**Table of Young's modulus and Debye temperature: crystals that contain selenium**

This table holds Young's modulus and Debye temperature of 19 crystals that contain selenium. Each value is a PET-OMat-S result from UPET 0.3.1.

| crystal | structure | Young's modulus (GPa) | elastic Debye temperature (K) |
|---|---|---|---|
| HgSn2Se3 | P-3m1 | 16.93 | 104 |
| Bi2Sb2Te3Se3 | Cm | 22.55 | 123 |
| Y3Au3SeS5 | R3 | 33.40 | 162 |
| Cd5HgTe4Se2 | P3m1 | 35.90 | 157 |
| Cd2Hg3Te4Se | Cm | 36.43 | 146 |
| Mg3ZnCd4Te5Se3 | Pm | 38.23 | 183 |
| Au2GeSe3 | Imm2 | 38.46 | 155 |
| CdHg5Se6 | Pm | 39.00 | 152 |
| Mg4TeSe2S | Pm | 41.41 | 246 |
| Al2TeSe2 | P1 | 41.89 | 226 |
| Li2AlGaTeSe3 | P1 | 43.90 | 237 |
| ZnCd2HgSe4 | Cm | 46.03 | 187 |
| Zn3Hg3TeSe3S2 | P31m | 51.67 | 196 |
| SnPb4TeSe4 | R3m | 51.95 | 174 |
| AlCdSbSe | R3m | 54.05 | 225 |
| Pb8Te4SeS3 | R-3m | 54.80 | 175 |
| GeSnTeSe | P4/mmm | 62.72 | 223 |
| Zn6TeSe5 | P3m1 | 64.54 | 251 |
| MnCrSeS | P3m1 | 81.57 | 319 |

Of all entries, MnCrSeS shows the highest Young's modulus (81.57 GPa) and HgSn2Se3 the lowest (16.93 GPa). Crystals with a higher Young's modulus mostly have a higher Debye temperature as well. Pb8Te4SeS3 and Mg4TeSe2S go against this. Pb8Te4SeS3 has the higher Young's modulus (54.80 GPa against 41.41 GPa), yet its Debye temperature is lower: 175 K against 246 K.